Computed mean nearest-neighbour distance and lattice parameter b of crystals of space group Pm that contain sulfur

Here are the calculated mean nearest-neighbour distance and lattice parameter b for 16 crystals of space group Pm that contain sulfur, obtained with rev-vdW-DF2 in CP2K. The mean atomic mass in the table is not a calculated result. It follows from the formula.

<table>
<tr><th>crystal</th><th>mean nearest-neighbour distance (Å)</th><th>b (Å)</th><th>mean atomic mass (u)</th></tr>
<tr><td>Sn4Te2SeS</td><td>2.9458</td><td>4.395</td><td>105</td></tr>
<tr><td>Ge8Se7S</td><td>2.5846</td><td>3.916</td><td>73</td></tr>
<tr><td>SnSeS</td><td>2.6853</td><td>3.837</td><td>77</td></tr>
<tr><td>Zr4Se7S</td><td>2.6727</td><td>3.768</td><td>79</td></tr>
<tr><td>ZrSnSe2S2</td><td>2.5944</td><td>3.739</td><td>72</td></tr>
<tr><td>HfSnSe2S2</td><td>2.5983</td><td>3.731</td><td>87</td></tr>
<tr><td>TiSnSe2S2</td><td>2.5247</td><td>3.591</td><td>65</td></tr>
<tr><td>Nb3WTe7S</td><td>2.7496</td><td>3.536</td><td>116</td></tr>
<tr><td>Re3WTe7S</td><td>2.6659</td><td>3.466</td><td>139</td></tr>
<tr><td>W3MoTe3SeS4</td><td>2.5112</td><td>3.338</td><td>103</td></tr>
<tr><td>NbWS4</td><td>2.4258</td><td>3.253</td><td>67</td></tr>
<tr><td>WMoSe2S2</td><td>2.4602</td><td>3.253</td><td>84</td></tr>
<tr><td>NbW3S8</td><td>2.4344</td><td>3.243</td><td>75</td></tr>
<tr><td>WSeS</td><td>2.4622</td><td>3.243</td><td>98</td></tr>
<tr><td>ReW2MoS8</td><td>2.4096</td><td>3.174</td><td>76</td></tr>
<tr><td>Re4TeSe4S3</td><td>2.4647</td><td>3.131</td><td>107</td></tr>
</table>

- There is a tendency for the mean nearest-neighbour distance to be larger in crystals whose lattice parameter b is larger.
- Ge8Se7S and Nb3WTe7S go against this. The lattice parameter b of Ge8Se7S is larger (3.916 Å against 3.536 Å), but its mean nearest-neighbour distance is smaller (2.5846 Å against 2.7496 Å).
- The same kind of exception occurs for NbWS4 and Re4TeSe4S3. Although NbWS4 has the larger lattice parameter b of the two (3.253 Å against 3.131 Å), its mean nearest-neighbour distance is smaller: 2.4258 Å against 2.4647 Å.
- The mean nearest-neighbour distance is largest for Sn4Te2SeS (2.9458 Å) and smallest for ReW2MoS8 (2.4096 Å).
- With one element replaced by the next down its group, the mean nearest-neighbour distance rises throughout: TiSnSe2S2 2.5247 Å, ZrSnSe2S2 2.5944 Å, HfSnSe2S2 2.5983 Å.